# Table of maximum gap near the Fermi level and maximum atomic spin moment for point defects in crystals that contain silicon

For 10 point defects in crystals that contain silicon I ran PBEsol+D3(BJ) calculations in SIESTA to get the maximum gap near the Fermi level and maximum atomic spin moment. The values are in the table. The structures are not relaxed at this level. I took them from a PBE relaxation done beforehand.

```
crystal     crystal structure                        defect  max. gap near the Fermi level (eV)  max. spin moment of an atom (μB)
Mg2SiSnN4                  C2    Bi-doped, cell of 32 atoms                               1.179                               0.3
Ge2SiN4                P2_1/m     C-doped, cell of 28 atoms                               1.703                               0.7
Si5GeN8                    Pm     O-doped, cell of 28 atoms                               1.995                               0.4
Mg2SiGeN4                  Pc  Si vacancy, cell of 31 atoms                               2.049                               0.7
Mg4Si3SnN8                 C2    Al-doped, cell of 32 atoms                               2.745                               0.1
Al2Ga2SiO8                 Cm    Zn-doped, cell of 26 atoms                               2.889                               0.2
Si2SnO6                    C2    Al-doped, cell of 36 atoms                               3.078                               0.1
Si3N4                   I-43d  Si vacancy, cell of 27 atoms                               3.136                               0.5
Li4SiO4                   P-1     N-doped, cell of 36 atoms                               3.441                               0.7
SiO2                       C2    Ga-doped, cell of 24 atoms                               5.482                               0.2
```

The maximum gap near the Fermi level does not follow the maximum atomic spin moment in any obvious way here. I split the table: the 3 crystals that contain tin average 0.2 μB in maximum atomic spin moment, the remaining ones 0.5 μB.